The following table gives the work function and surface energy of 12 films with (100) faces. Every value in it was calculated with PBE in ABINIT 10.8.3.

```
crystal          crystal structure    film  work function (eV)  surface energy (J/m²)
ZrGa3(100)                  I4/mmm   3.9 Å                 3.9                   1.39
HfTiSi2Ge2(100)                 C2   4.4 Å                 4.2                   1.25
InBi(100)                   P4/nmm  12.4 Å                 4.0                   0.40
WMoSi4(100)                   C2/m  15.7 Å                 4.5                   2.40
TiTaS2(100)                   Imm2   9.8 Å                 3.8                   1.53
HfSi(100)                     Pnma   6.9 Å                 2.9                   2.38
TiAl2(100)                    Cmmm   5.9 Å                 4.2                   1.73
ZrTiSi2(100)                Pmn2_1   3.7 Å                 4.0                   1.88
TiIrSi2(100)                Pmn2_1   3.9 Å                 4.7                   1.44
Pt3Te2Se4(100)                C2/m  10.1 Å                 5.3                   0.62
ScNbSi2(100)                Pmn2_1   9.2 Å                 3.7                   1.80
GaRu2P(100)                   P2_1   9.5 Å                 4.5                   1.88
```

Knowing the work function of a crystal in this table tells us little about its surface energy. The surface energy ranges from 0.40 J/m² for InBi(100) up to 2.40 J/m² for WMoSi4(100). Among the 6 crystals that contain silicon, the surface energy averages 1.86 J/m². Among the others it averages 1.26 J/m².